## Calculated bulk modulus, maximum zone-centre phonon frequency without LO shift, mean nearest-neighbour distance and elastic constant C44 of crystals that contain platinum

In this example we computed the bulk modulus, maximum zone-centre phonon frequency without LO shift, mean nearest-neighbour distance and elastic constant C44 of 10 crystals that contain platinum. Every calculation used EAM and was run in LAMMPS 22 Jul 2025.

| crystal | structure | bulk modulus (GPa) | max. phonon at Γ, no LO shift (cm⁻¹) | mean nearest-neighbour distance (Å) | C44 (GPa) |
|---|---|---|---|---|---|
| Cu2AgPt | I-4m2 | 138.5 | 225 | 2.67 | 70.24 |
| Ni2Cu4Pt | R3m | 140.4 | 290 | 2.53 | 47.54 |
| Fe9Pd2Pt | P4/mmm | 145.7 | 254 | 2.58 | 82.13 |
| Fe2PdPt | P3m1 | 167.6 | 273 | 2.56 | 44.61 |
| Fe3Ni4Pt | R-3m | 172.3 | 302 | 2.51 | 49.31 |
| Fe7Pt | Im-3m | 206.0 | 328 | 2.46 | 127.89 |
| Fe3Co4Pt | P4/mmm | 215.8 | 328 | 2.43 | 133.86 |
| CoCuPt2 | I-4m2 | 219.9 | 234 | 2.62 | 88.02 |
| FeCo2Pt3 | P4/mmm | 227.1 | 242 | 2.61 | 94.51 |
| FePdPt2 | P4/mmm | 260.2 | 219 | 2.69 | 100.39 |

When we sorted the crystals by elastic constant C44, the bulk modulus mostly rose along with it: where the elastic constant C44 was higher, the bulk modulus was usually higher too. The trend did not hold for every pair. Cu2AgPt had the higher elastic constant C44 (70.24 GPa against 44.61 GPa), yet its bulk modulus (138.5 GPa) was lower than that of Fe2PdPt (167.6 GPa). The highest bulk modulus in the table belonged to FePdPt2, with 260.2 GPa, and the lowest to Cu2AgPt, with 138.5 GPa. The mean bulk modulus was 220.9 GPa for the 3 crystals that contain cobalt and 175.8 GPa for all the others.